### Computed minimum direct gap, electron affinity and ionisation energy of films with (10-10) faces that contain arsenic

The table lists 9 films with (10-10) faces that contain arsenic with their minimum direct gap, electron affinity and ionisation energy. We calculated these values with HSE06@PBE, using GPAW 26.7.0. Structural relaxation preceded these calculations and used PBE.

\begin{tabular}{lrrrrr}
\hline
crystal & crystal structure & film & minimum direct gap (eV) & electron affinity (eV) & ionisation energy (eV) \\
\hline
AlAs(10-10) & wurtzite & 7.0 Å & 2.4 & 3.468 & 5.804 \\
Al5GaAs6(10-10) & P31m & 6.1 Å & 2.0 & 4.280 & 5.832 \\
AlGa2In3As3P3(10-10) & P31m & 12.3 Å & 1.6 & 3.712 & 5.311 \\
In2AsP(10-10) & – & 8 Å, P at the surface & 1.5 & 4.163 & 5.644 \\
Al3Ga3Sb3As2P(10-10) & P31m & 18.8 Å & 1.4 & 3.818 & 4.812 \\
InAs(10-10) & – & 8 Å, As at the surface & 1.3 & 3.977 & 5.256 \\
GaAs(10-10) & wurtzite & 14.1 Å & 1.2 & 3.993 & 5.236 \\
In2AsN(10-10) & – & 8 Å, N at the surface & 0.9 & 4.556 & 5.134 \\
In2SbAs(10-10) & – & 8 Å, Sb at the surface & 0.7 & 3.784 & 4.521 \\
\hline
\end{tabular}

At 2.4 eV, AlAs(10-10) shows the largest minimum direct gap of the set. In2SbAs(10-10) shows the smallest, with 0.7 eV. In most cases, the crystals with a larger minimum direct gap also have a higher ionisation energy. Al3Ga3Sb3As2P(10-10) and GaAs(10-10) run against this trend. Al3Ga3Sb3As2P(10-10) has the larger minimum direct gap (1.4 eV against 1.2 eV). Yet its ionisation energy is lower (4.812 eV against 5.236 eV).